Calculated values of elastic constant C11, shear modulus and elastic constant C13 are reported here for 6 crystals that contain carbon. All calculations used SevenNet-l3i5 as implemented in SevenNet.

```
crystal,C11 (GPa),shear modulus (GPa),C13 (GPa)
NbVSi3C5 (P3m1),299,67,132.9
Ti3V3Al2C4 (P-3m1),302,72,90.4
ZrNbC (P3m1),274,64,90.1
VTl2CS (P-6m2),148,27,12.8
K2Ge2CS (P3m1),83,25,13.2
Zr3Ti3In2C2 (P-4m2),255,57,80.2
```

Of all entries, Ti3V3Al2C4 shows the highest shear modulus (72 GPa) and K2Ge2CS the lowest (25 GPa). For every pair of crystals in the table, the one with the larger value of shear modulus also has the larger value of elastic constant C11.